The table below lists 9 films that contain calcium with their work function and surface energy, all of them calculated with PBEsol in Quantum ESPRESSO.

| crystal | crystal structure | film | work function (eV) | surface energy (J/m²) |
|---|---|---|---|---|
| CaCoAgAs2(100) | I-4m2 | 4.1 Å | 4.63 | 0.671 |
| CaPd2As2(100) | I4/mmm | 8.6 Å | 4.19 | 0.929 |
| CaPd2Ge2(100) | I4/mmm | 6.4 Å | 3.99 | 1.144 |
| CaHg(110) | CsCl type | 10.5 Å | 3.27 | 0.677 |
| CaCd(110) | CsCl type | 13.3 Å | 3.25 | 0.707 |
| CaCO(100) | I4mm | 3.6 Å | 3.06 | 0.550 |
| CaZnAg(001) | C2/m | 21.1 Å | 2.97 | 0.701 |
| CaLi2(100) | I4/mmm | 5.7 Å | 2.94 | 0.552 |
| BaCaSi4(110) | C222_1 | 19.5 Å | 2.73 | 0.767 |

If you run down the column, CaCoAgAs2(100) has the largest work function at 4.63 eV, and BaCaSi4(110) has the smallest at 2.73 eV. As far as this table goes, the surface energy and the work function have no clear connection. With surface energies of 0.671 J/m² and 0.677 J/m², CaCoAgAs2(100) and CaHg(110) are practically level, while their work functions, 4.63 eV and 3.27 eV, differ clearly.